## Computed maximum atomic spin moment and band gap on the k-point mesh for crystals that contain manganese

I calculated the maximum atomic spin moment and band gap on the k-point mesh of 17 crystals that contain manganese with r2SCAN, using VASP, and collect the results in the table below. For the geometries, I used structures relaxed beforehand with a different method, PBE+U. A gap below 0.1 eV counts as zero. The mean atomic mass is given for reference and comes from the chemical formula, not from any calculation.

| crystal | structure | mean atomic mass (u) | max. spin moment of an atom (μB) | gap on the k-point mesh (eV) |
|---|---|---|---|---|
| NaLiMnO3 | Fdd2 | 22.14 | 3.0 | 1.81 |
| NaVMnO5 | Pmn2_1 | 26.11 | 2.6 | 0.47 |
| La3MnSnO8 | Cmcm | 55.26 | 1.8 | 0.92 |
| Ba2LaMnO5 | P2_1 | 60.94 | 3.6 | 1.38 |
| Li3Mn3O4F4 | C2/m | 23.26 | 3.8 | 0.88 |
| Ba2MnIn2O6 | I4/mmm | 59.57 | 4.0 | 0.00 |
| Mn3Pb2O8 | R-3m | 54.40 | 3.0 | 1.41 |
| CaLuMn2O6 | Pmc2_1 | 42.09 | 3.4 | 0.00 |
| CsK2Mn2O4 | Fddd | 42.78 | 4.2 | 0.00 |
| Zr3MnO4F6 | Fm-3m | 36.19 | 4.7 | 3.72 |
| Mn3Co9O16 | P-4m2 | 33.97 | 4.3 | 1.00 |
| MnSbPO5 | C2/m | 35.96 | 4.6 | 3.08 |
| LiMn2CoO6 | C2/m | 27.17 | 2.9 | 1.53 |
| Li4MnB2O6 | Pnnm | 15.41 | 4.6 | 3.19 |
| Sr2MnOsO6 | I4/m | 51.64 | 4.2 | 0.00 |
| Mn2Co3O8 | Cmce | 31.90 | 4.0 | 0.00 |
| NbMn3Cu2O8 | P6_3mc | 36.63 | 4.0 | 0.00 |

The maximum atomic spin moment ranges from 1.8 μB for La3MnSnO8 to 4.7 μB for Zr3MnO4F6. The maximum atomic spin moments and band gaps on the k-point mesh in the table do not vary together in any evident manner.

These calculations leave open whether each crystal can be made. Some of the structures exist only on paper.